This table contains calculated volume per atom, shear modulus, elastic constant C12 and density for 6 crystals of two elements. Method: vdW-DF3-opt1. Code: Quantum ESPRESSO 7.5.

```json
[
  {"crystal": "GaCu7 (Fm-3m)", "volume per atom (Å³)": 11.7, "shear modulus (GPa)": 60, "C12 (GPa)": 139.5, "density (g/cm³)": 9.1},
  {"crystal": "TaV2 (cubic Laves)", "volume per atom (Å³)": 14.6, "shear modulus (GPa)": 39, "C12 (GPa)": 180.7, "density (g/cm³)": 10.7},
  {"crystal": "TaPd (P4/nmm)", "volume per atom (Å³)": 16.3, "shear modulus (GPa)": 64, "C12 (GPa)": 237.8, "density (g/cm³)": 14.7},
  {"crystal": "YS (rock salt)", "volume per atom (Å³)": 20.6, "shear modulus (GPa)": 47, "C12 (GPa)": 27.0, "density (g/cm³)": 4.9},
  {"crystal": "LaS (rock salt)", "volume per atom (Å³)": 24.7, "shear modulus (GPa)": 42, "C12 (GPa)": 24.0, "density (g/cm³)": 5.7},
  {"crystal": "TiTe2 (CdI2 type)", "volume per atom (Å³)": 26.1, "shear modulus (GPa)": 24, "C12 (GPa)": 23.8, "density (g/cm³)": 6.4}
]
```

No crystal in the table exceeds TaPd in elastic constant C12 (237.8 GPa), and none falls below TiTe2 (23.8 GPa). The table shows a broad positive relation between density and elastic constant C12: a higher density usually accompanies a higher elastic constant C12. The trend does not hold for TiTe2 relative to YS: density 6.4 g/cm³ against 4.9 g/cm³, elastic constant C12 23.8 GPa against 27.0 GPa. The crystal with the higher density thus has the lower elastic constant C12.